Computed elastic constant C11 and formation energy of crystals that contain lead

We compute the elastic constant C11 and formation energy of 8 crystals that contain lead with rev-vdW-DF2, using CP2K, and collect the results in the table.

| crystal | structure | C11 (GPa) | formation energy (eV/atom) |
|---|---|---|---|
| Ag2PbBiI | P3m1 | 38.6 | −0.05 |
| ZnPb3Se3S | R3m | 40.6 | −0.46 |
| Ag2PbSbI | P3m1 | 42.0 | −0.13 |
| LaPb3 | Cu3Au type | 62.1 | −0.44 |
| Pb2TeS | P4/mmm | 77.7 | −0.49 |
| Sn2Pb2TeSe2S | P4/mmm | 80.2 | −0.51 |
| Si3Ge5Pb2 | I-4m2 | 97.6 | 0.20 |
| SiPbC2 | P-6m2 | 225.5 | 1.59 |

In this table, the elastic constant C11 and the formation energy show no clear relation. SiPbC2 shows the highest elastic constant C11 in the table (225.5 GPa), while Ag2PbBiI shows the lowest (38.6 GPa).